### Effective electron mass, formation energy, band gap and effective hole mass for a set of crystals that contain phosphorus

For 8 crystals that contain phosphorus we tabulate the effective electron mass, formation energy, band gap and effective hole mass. These are computed results, obtained with PBE using Quantum ESPRESSO 7.5.

\begin{tabular}{lrrrrr}
\hline
crystal & structure & electron mass (mₑ) & formation energy (eV/atom) & band gap (eV) & hole mass (mₑ) \\
\hline
Al2In4As5P & P1 & 0.027 & -0.32 & 0.325 & 0.07 \\
AlGa4As4P & Cm & 0.047 & -0.39 & 0.719 & 0.11 \\
Ga6AsP5 & C2 & 0.087 & -0.41 & 1.316 & 0.18 \\
Ga4AsP3 & P-43m & 0.089 & -0.40 & 1.161 & 0.16 \\
Al8P7N & R3m & 0.317 & -0.60 & 0.766 & 0.43 \\
ZnAl2P2I2 & P1 & 0.393 & -0.36 & 0.923 & 0.71 \\
Ca2SbPO6 & Fm-3m & 0.418 & -2.00 & 2.048 & 0.81 \\
Ca2PI & R-3m & 0.487 & -1.48 & 1.693 & 0.69 \\
\hline
\end{tabular}

The effective electron mass ranges from 0.027 mₑ for Al2In4As5P up to 0.487 mₑ for Ca2PI. As a general trend, a crystal with a larger effective hole mass tends to have a larger effective electron mass too. The trend does not hold for Ga6AsP5 and Ga4AsP3. Although the effective hole mass of Ga6AsP5 is larger (0.18 mₑ against 0.16 mₑ), its effective electron mass of 0.087 mₑ is smaller than the 0.089 mₑ of Ga4AsP3. Of the crystals in the table, 4 contain arsenic. Their effective electron mass averages 0.062 mₑ, against 0.404 mₑ for the others.

Measured band gaps are usually larger than those obtained with PBE.